We begin with a table of 9 films that contain sulfur and their electron affinity, minimum direct gap and ionisation energy. The values come from calculations with HSE06, carried out in VASP 6.6.1. These calculations start from structures that had been relaxed with r2SCAN, not with the method used for the values themselves.

| crystal | crystal structure | film | electron affinity (eV) | minimum direct gap (eV) | ionisation energy (eV) |
|---|---|---|---|---|---|
| CdPb4Te4S(11-20) | R3m | 8.8 Å | 3.56 | 1.75 | 5.17 |
| MgHg2Te2S(11-20) | P3m1 | 4.5 Å | 3.50 | 2.50 | 6.00 |
| Cd2TeS(11-20) | R3m | 8.7 Å | 3.81 | 2.25 | 6.06 |
| ZnIn4P4S(11-20) | R3m | 8.2 Å | 3.70 | 2.01 | 5.71 |
| HfTiS4(010) | Cmmm | 8.4 Å | 5.48 | 1.34 | 6.81 |
| HgS(110) | zinc blende | 16.7 Å | 5.04 | 1.04 | 6.08 |
| PtS(101) | P4_2/mmc | 12.1 Å | 4.71 | 1.66 | 6.11 |
| Zn5TeS4(100) | I-4m2 | 5.9 Å | 3.27 | 2.40 | 5.56 |
| MgZn2CdS4(010) | Cm | 7.8 Å | 3.27 | 3.64 | 6.91 |

The 3 crystals that contain zinc have a mean electron affinity of 3.41 eV, while the others average 4.35 eV. The minimum direct gap and the electron affinity tend to move in opposite directions: where the minimum direct gap is larger, the electron affinity is mostly smaller. We should not read too much into this tendency. For Cd2TeS(11-20) the minimum direct gap is 2.25 eV and for CdPb4Te4S(11-20) it is 1.75 eV, so Cd2TeS(11-20) has the larger minimum direct gap. Its electron affinity, however, is larger, at 3.81 eV against 3.56 eV.